## Calculated formation energy, volume per atom and density of states near the Fermi level for crystals of space group P6_3/mmc that contain tellurium

The table lists 7 crystals of space group P6_3/mmc that contain tellurium with their formation energy, volume per atom and density of states near the Fermi level. Every value comes from my PBEsol calculations in VASP 6.6.1.

| crystal | formation energy (eV/atom) | volume per atom (Å³) | DOS within 0.2 eV of the Fermi level (states/eV per atom) |
|---|---|---|---|
| FeTe | 0.16 | 18.8 | 1.269 |
| HgTe | 0.00 | 33.8 | 0.541 |
| NiTe | -0.17 | 17.9 | 0.585 |
| CaTaTe3 | -0.53 | 29.1 | 0.503 |
| SrSnTe3 | -0.54 | 32.8 | 0.685 |
| SrTaTe3 | -0.68 | 30.1 | 0.451 |
| BaTaTe3 | -0.81 | 31.1 | 0.434 |

There is a loose tendency for crystals with a higher density of states near the Fermi level to have a higher formation energy too. Compare SrSnTe3 with HgTe. The density of states near the Fermi level of SrSnTe3 is 0.685 states/eV per atom, that of HgTe 0.541 states/eV per atom, but the formation energy of SrSnTe3, -0.54 eV/atom, is lower than that of HgTe, 0.00 eV/atom. When only one element is replaced by the next one down its group, I see the density of states near the Fermi level decrease each time: CaTaTe3 0.503 states/eV per atom, SrTaTe3 0.451 states/eV per atom, BaTaTe3 0.434 states/eV per atom. I get the highest density of states near the Fermi level for FeTe (1.269 states/eV per atom) and the lowest density of states near the Fermi level for BaTaTe3 (0.434 states/eV per atom). If I take only the 3 crystals that contain tantalum, the density of states near the Fermi level averages 0.463 states/eV per atom. The others average 0.770 states/eV per atom.